The following table covers 9 crystals of three elements. The minimum direct gap, minimum optical phonon frequency and mean nearest-neighbour distance given there were calculated in Quantum ESPRESSO 7.5 with PBEsol.

| crystal | structure | minimum direct gap (eV) | min. optical phonon at Γ (cm⁻¹) | mean nearest-neighbour distance (Å) |
|---|---|---|---|---|
| GaBP2 | P-4m2 | 0.618 | 163.6 | 2.102 |
| KCuTe | P4/nmm | 0.675 | −35.6 | 2.916 |
| Li4PCl | R-3m | 0.688 | 50.6 | 2.433 |
| AlIn4P5 | I-4m2 | 0.946 | 53.9 | 2.493 |
| NbAlO4 | I-4m2 | 1.882 | 168.9 | 1.930 |
| LiPF4 | P-43m | 3.442 | −229.0 | 1.851 |
| TiSnO4 | F-43m | 3.924 | −54.3 | 1.818 |
| ZnBe3O4 | I-42m | 4.387 | 244.8 | 1.695 |
| AlHO2 | Pnnm | 6.054 | −247.6 | 1.387 |

The mean nearest-neighbour distance is largest for KCuTe and smallest for AlHO2, at 2.916 Å and 1.387 Å. There is a general tendency for the minimum direct gap to be smaller where the mean nearest-neighbour distance is larger. An exception can be seen in AlIn4P5, whose mean nearest-neighbour distance (2.493 Å) is larger than that of GaBP2 (2.102 Å), while its minimum direct gap (0.946 eV) is larger than that of GaBP2 (0.618 eV). The negative numbers among the phonon frequencies are the usual way of reporting imaginary frequencies. Where one appears, the structure cannot be considered stable in this form.